# Sheets that contain antimony, with computed minimum direct gap, layer spacing and mean nearest-neighbour distance

The following values of minimum direct gap, layer spacing and mean nearest-neighbour distance were computed for 13 sheets that contain antimony. All calculations were performed with PBE+D3(BJ) in GPAW 26.7.0.

| crystal | form | minimum direct gap (eV) | layer spacing (Å) | mean nearest-neighbour distance (Å) |
|---|---|---|---|---|
| SbPO4 | 2 layers | 4.21 | 5.167 | 1.634 |
| NbSbC2 | turned 180°, Sb over Sb | 1.20 | 6.882 | 2.090 |
| AgSbP2Se6 | 2 layers | 1.36 | 6.622 | 2.328 |
| GaSbSe2S | turned 180°, Se over Sb | 0.95 | 9.200 | 2.625 |
| YBi2SbS6 | 2 layers | 1.09 | 9.114 | 2.672 |
| NaSbTeSe | 2 layers | 0.22 | 12.457 | 2.763 |
| SbAsTeSe2 | parallel, Se over Se | 0.52 | 10.419 | 2.769 |
| SbAsI6 | 2 layers | 2.04 | 6.764 | 2.896 |
| Sb2TeSe2 | turned 180°, Se over Sb | 0.47 | 9.734 | 2.902 |
| BiSbTe2Se | parallel, Te over Se | 0.49 | 9.896 | 3.008 |
| YSbI6 | 2 layers | 2.67 | 6.867 | 3.021 |
| SbI3 | 3 layers | 2.06 | 6.851 | 3.023 |
| BiSbTe3 | turned 180°, Te over Te | 0.82 | 11.258 | 3.046 |

The minimum direct gap and the layer spacing are seen to move in opposite directions in most cases, so that crystals with a larger minimum direct gap tend to show a smaller layer spacing. The trend does not hold for YSbI6 and AgSbP2Se6: although YSbI6 has the larger minimum direct gap of the two (2.67 eV against 1.36 eV), its layer spacing of 6.867 Å is larger than the 6.622 Å of AgSbP2Se6. If the crystals that contain tellurium are taken separately, 5 in number, their mean minimum direct gap is found to be 0.50 eV, compared with 1.95 eV for the remainder. The largest minimum direct gap in the table is found for SbPO4, at 4.21 eV, and the smallest minimum direct gap for NaSbTeSe, at 0.22 eV.